## Band gap and mean nearest-neighbour distance: crystals that contain cadmium

Below are 13 crystals that contain cadmium, each with its band gap and mean nearest-neighbour distance as calculated with PBEsol in Quantum ESPRESSO.

```json
[
  {"crystal": "Zn3CdSe2S2 (Cmm2)", "band gap (eV)": 1.2, "mean nearest-neighbour distance (Å)": 2.3886},
  {"crystal": "CdS2 (Pa-3)", "band gap (eV)": 1.1, "mean nearest-neighbour distance (Å)": 2.2817},
  {"crystal": "MgCdO2 (P-4m2)", "band gap (eV)": 1.0, "mean nearest-neighbour distance (Å)": 2.0377},
  {"crystal": "MgCd4Te5 (R3m)", "band gap (eV)": 0.8, "mean nearest-neighbour distance (Å)": 2.8065},
  {"crystal": "MgZnCd2As2I2 (Pm)", "band gap (eV)": 0.0, "mean nearest-neighbour distance (Å)": 2.5688},
  {"crystal": "Ga2Cd4AgAuO8 (C2)", "band gap (eV)": 0.0, "mean nearest-neighbour distance (Å)": 1.9893},
  {"crystal": "CdGeP2 (Cm)", "band gap (eV)": 0.0, "mean nearest-neighbour distance (Å)": 2.3610},
  {"crystal": "Cd2PbS3 (Cmmm)", "band gap (eV)": 0.0, "mean nearest-neighbour distance (Å)": 2.6152},
  {"crystal": "AlCd2Pd (Pm)", "band gap (eV)": 0.0, "mean nearest-neighbour distance (Å)": 2.6533},
  {"crystal": "Cd5Se4S (Immm)", "band gap (eV)": 0.0, "mean nearest-neighbour distance (Å)": 2.7700},
  {"crystal": "ScAlCdCu (F-43m)", "band gap (eV)": 0.0, "mean nearest-neighbour distance (Å)": 2.7906},
  {"crystal": "ZnCdO2 (P3m1)", "band gap (eV)": 0.0, "mean nearest-neighbour distance (Å)": 2.0449},
  {"crystal": "CdAg3 (P6_3/mmc)", "band gap (eV)": 0.0, "mean nearest-neighbour distance (Å)": 2.8816}
]
```

Between the band gap and the mean nearest-neighbour distance there is no clear pattern here.

With PBEsol, calculated band gaps usually come out smaller than measured.